The distance to the site's neighbours and change in volume per atom reported here for 10 point defects in crystals that contain sulfur are calculated values. They were obtained with the unnamed plane-wave code, using r2SCAN+D3(BJ).

| crystal | crystal structure | defect | mean distance to neighbours (Å) | change in volume (%) |
|---|---|---|---|---|
| Bi2S2O | P4/nmm | 25% Te | 3.05 | 9.56 |
| GaS | P6_3/mmc | Sb-doped, cell of 32 atoms | 2.61 | 2.28 |
| SiS2 | CdI2 type | 6.25% Nb | 2.46 | 1.42 |
| Zn2In2S5 | R3m | Ga-doped, cell of 36 atoms | 2.38 | 1.32 |
| ZrSiS | P4/nmm | 12.5% Ga | 2.67 | 0.48 |
| ZrHf3S8 | C2/m | 12.5% As | 2.71 | -0.03 |
| TaS2 | P6_3/mmc | Sb-doped, cell of 24 atoms | 2.88 | -0.16 |
| Bi3Te2S | P-3m1 | Pb-doped, cell of 36 atoms | 3.19 | -0.22 |
| NbMo3S8 | P-6m2 | 12.5% P | 2.40 | -0.32 |
| SnS2 | CdI2 type | Be-doped, cell of 27 atoms | 2.40 | -5.24 |

The distance to the site's neighbours does not follow the change in volume per atom in any clear way for these crystals. With 3.19 Å, Pb-doped Bi3Te2S has the largest distance to the site's neighbours of all crystals in the table, whereas the distance to the site's neighbours of Ga-doped Zn2In2S5 is smallest, at 2.38 Å.